Computed mean nearest-neighbour distance and density for crystals that contain niobium

Using MACE at the MACE-MPA-0 level, the mean nearest-neighbour distance and density were worked out for 13 crystals that contain niobium, as the table shows. Unlike the other columns, the mean atomic mass required no calculation beyond the formula. These results did not reveal which crystals could be made in practice. Some of them existed only on paper.

```
crystal              mean nearest-neighbour distance (Å)  mean atomic mass (u)  density (g/cm³)
K3Nb2Ag6PS12 (I222)                                2.431                    57            3.765
Li2NbCuO4 (P-6m2)                                  1.992                    29            4.139
KNbCu2Se4 (Ama2)                                   2.580                    72            4.329
YNbO4 (I-4m2)                                      2.045                    41            4.433
Sr4ScNbO8 (C2/m)                                   2.157                    44            4.822
TaNb2AsO10 (Pm)                                    1.865                    43            5.111
Li2NbOsO6 (R3)                                     1.984                    39            6.053
Ta2NbAl9 (Fmmm)                                    2.666                    58            6.304
NbMo2N3 (P-6)                                      2.026                    54            8.157
ZrHfNb4C2N4 (C2/m)                                 2.217                    60            8.710
NbNi3 (Cu3Au type)                                 2.613                    67            8.851
ZrHfNb2N4 (Pmm2)                                   2.236                    64            9.358
TaNb2WC2 (P3m1)                                    2.168                    96           11.698
```

Where the mean nearest-neighbour distance was larger, the mean atomic mass was usually higher too. Not every pair followed this tendency. Ta2NbAl9 had the larger mean nearest-neighbour distance (2.666 Å against 2.168 Å for TaNb2WC2), yet its mean atomic mass was lower: 58 u against 96 u.